Using VASP at the TPSS level, I obtained the ionisation energy, minimum direct gap and electron affinity for 16 films with (110) faces, as tabulated below. For the crystal structures, I relied on a prior relaxation performed with PBE.

```
crystal,crystal structure,film,ionisation energy (eV),minimum direct gap (eV),electron affinity (eV)
TiO2(110),rutile,13.1 Å,7.4,2.159,5.25
V2Cd2O7(110),C2/m,5.5 Å,7.3,2.681,4.62
Li2BrCl(110),P4/mmm,5.3 Å,7.1,5.694,1.45
SiS2(110),I-42d,7.6 Å,6.8,2.527,4.34
Cs2PtBr6(110),–,"8 Å, Br at the surface",6.5,1.818,4.64
Hf2Sn3O10(110),–,"7 Å, Hf at the surface",6.1,1.878,4.19
Cs2PtI2Br4(110),–,"8 Å, I at the surface",5.8,1.167,4.67
AlP(110),zinc blende,15.6 Å,5.8,1.738,4.45
HgSe(110),zinc blende,4.4 Å,5.4,1.222,4.21
SiC(110),zinc blende,"13.9 Å, H-capped",5.1,1.729,3.45
InAs(110),zinc blende,13.1 Å,4.9,0.586,4.29
GaSb(110),zinc blende,4.4 Å,4.8,1.324,3.85
Pb2TeS(110),P4/mmm,9.5 Å,4.4,0.370,4.03
RbAu(110),CsCl type,11.9 Å,3.5,0.982,2.50
Li3Sb(110),Fm-3m,4.6 Å,3.5,0.741,2.73
NbN(110),I4_1md,6.2 Å,2.8,0.321,2.61
```

I find the largest minimum direct gap for Li2BrCl(110) and the smallest for NbN(110), at 5.694 eV and 0.321 eV respectively. As a rule, though not without exceptions, the crystals with a higher ionisation energy are also those whose minimum direct gap is larger. Compare Cs2PtI2Br4(110) and SiC(110). The ionisation energy of Cs2PtI2Br4(110) is higher (5.8 eV against 5.1 eV), but its minimum direct gap is smaller (1.167 eV against 1.729 eV), contrary to the tendency. TiO2(110) is a further exception: its ionisation energy is higher than that of Li2BrCl(110) (7.4 eV against 7.1 eV), yet its minimum direct gap is smaller than that of Li2BrCl(110) (2.159 eV against 5.694 eV). Averaged over the 3 crystals that contain bromine, the minimum direct gap is 2.893 eV. The remaining crystals average 1.404 eV.